For each of the 10 crystals of space group P-6m2 below, the shear modulus, elastic constant C44, longitudinal speed of sound and electron mean free path at 300 K were calculated with PBEsol, using the unnamed plane-wave code.

```
crystal    shear modulus (GPa)  C44 (GPa)  longitudinal speed of sound (km/s)  electron mean free path at 300 K (nm)
VMo3N4                   213.2     167.51                                8.74                                   3.63
ZrNb2MoN4                168.9     138.47                                8.07                                   3.00
NbAlMoC                  127.0     150.02                                7.25                                   7.67
TaMoC2                   195.2     173.61                                7.17                                   3.84
Zr2W3N5                  184.5     157.43                                6.79                                   4.69
TiAlWC                   127.2     138.35                                6.47                                   3.65
NbCo6W                   146.3     129.84                                6.47                                   8.42
AlCu6Rh                   58.6      50.18                                5.34                                  15.29
In2Ni3Cu                  56.1      45.10                                4.91                                  12.85
GaAg2Au                   32.7      30.15                                3.69                                  19.40
```

On the whole, the electron mean free path at 300 K tends to be shorter where the longitudinal speed of sound is higher. NbAlMoC and TiAlWC run against this trend. The longitudinal speed of sound of NbAlMoC is higher (7.25 km/s versus 6.47 km/s), while its electron mean free path at 300 K is longer (7.67 nm versus 3.65 nm). Of the crystals listed, GaAg2Au has the longest electron mean free path at 300 K (19.40 nm) and ZrNb2MoN4 the shortest (3.00 nm).